Using SevenNet and SevenNet-0, the Debye temperature, longitudinal speed of sound and formation energy were calculated for 17 crystals that contain sulfur. The results are tabulated below.

```
crystal     structure  elastic Debye temperature (K)  longitudinal speed of sound (km/s)  formation energy (eV/atom)
ZrSiS4       I4_1/amd                            344                                 5.8                      -0.928
LuScAl2S6      P2_1/c                            340                                 5.3                      -1.390
Mg6TeSeS4        P3m1                            282                                 5.1                      -1.273
AlGaIn2S6       P-6m2                            267                                 4.9                      -0.616
MgZnSeS          P3m1                            284                                 4.8                      -1.026
Zn2SeS           R-3m                            293                                 4.7                      -0.452
Li6Hf2S7         C2/c                            322                                 4.6                      -1.448
Mg5HgSe2S4       P3m1                            246                                 4.5                      -1.140
AlGaCdS4           P2                            278                                 4.3                      -0.839
Na3Y3Se5S          Cm                            248                                 3.9                      -1.743
FePb3S4          Cmmm                            205                                 3.5                      -0.329
Zn2Hg2SeS3       P3m1                            183                                 3.5                      -0.435
Al2TeSeS           Cc                            214                                 3.3                      -0.856
Sn4Te2SeS        C2/m                            194                                 3.3                      -0.369
Pb3SeS2         P-3m1                            185                                 3.2                      -0.552
Rb2Cu3S4         Fmmm                            163                                 3.0                      -0.487
Ag4GeCS6           Cm                            110                                 2.0                      -0.016
```

The highest formation energy in the table belongs to Ag4GeCS6 (-0.016 eV/atom), and the lowest to Na3Y3Se5S (-1.743 eV/atom). A higher formation energy usually goes with a lower Debye temperature in this table. A case that does not fit is the comparison of ZrSiS4 (formation energy -0.928 eV/atom, Debye temperature 344 K) with Na3Y3Se5S (formation energy -1.743 eV/atom, Debye temperature 248 K), where the higher formation energy is accompanied by a higher Debye temperature. Another exception concerns Zn2SeS and Mg5HgSe2S4. Although the formation energy of Zn2SeS (-0.452 eV/atom) is higher than that of Mg5HgSe2S4 (-1.140 eV/atom), the Debye temperature of Zn2SeS (293 K) is higher than that of Mg5HgSe2S4 (246 K).